# Films that contain aluminium compared by density of states near the Fermi level and work function

Here are 14 films that contain aluminium, each with its density of states near the Fermi level and work function as calculated by PBEsol. The calculations were run in VASP 6.6.1.

<table>
<tr><th>crystal</th><th>crystal structure</th><th>film</th><th>DOS within 0.2 eV of the Fermi level (states/eV per atom)</th><th>work function (eV)</th></tr>
<tr><td>Al3CoNiPt(010)</td><td>Amm2</td><td>8.2 Å</td><td>0.449</td><td>4.94</td></tr>
<tr><td>Al3CoPtIr(110)</td><td>P4mm</td><td>4.1 Å</td><td>1.050</td><td>4.87</td></tr>
<tr><td>Al5Ni2IrRu2(110)</td><td>P4mm</td><td>6.3 Å</td><td>0.620</td><td>4.86</td></tr>
<tr><td>AlPt(110)</td><td>CsCl type</td><td>6.5 Å</td><td>0.418</td><td>4.84</td></tr>
<tr><td>Al2Cu(110)</td><td>antifluorite</td><td>10.1 Å</td><td>0.336</td><td>4.58</td></tr>
<tr><td>AlNiCu2(11-20)</td><td>R-3m</td><td>6.5 Å</td><td>0.616</td><td>4.52</td></tr>
<tr><td>Al2NiAg(11-20)</td><td>R-3m</td><td>7.0 Å</td><td>0.615</td><td>4.48</td></tr>
<tr><td>Ta2AlGa4In(100)</td><td>–</td><td>8 Å, In at the surface</td><td>0.538</td><td>4.46</td></tr>
<tr><td>AlCu4(10-11)</td><td>R-3m</td><td>4.5 Å</td><td>0.329</td><td>4.43</td></tr>
<tr><td>GdAl3Cu(100)</td><td>I4mm</td><td>6.2 Å</td><td>0.781</td><td>4.14</td></tr>
<tr><td>AlPb(100)</td><td>C2/m</td><td>21.1 Å</td><td>0.470</td><td>3.92</td></tr>
<tr><td>Ti2Al2CN(010)</td><td>Imm2</td><td>8.3 Å</td><td>0.410</td><td>3.83</td></tr>
<tr><td>Y5Mn5Al3Pb2(100)</td><td>–</td><td>10 Å, Pb at the surface</td><td>0.950</td><td>3.70</td></tr>
<tr><td>Y4AlNi3(001)</td><td>–</td><td>11 Å, Al at the surface</td><td>1.001</td><td>3.53</td></tr>
</table>

No crystal here exceeds Al3CoPtIr(110) in density of states near the Fermi level, which reaches 1.050 states/eV per atom, and none falls below AlCu4(10-11), at 0.329 states/eV per atom. The density of states near the Fermi level does not appear to follow the work function in any clear way for this set of crystals.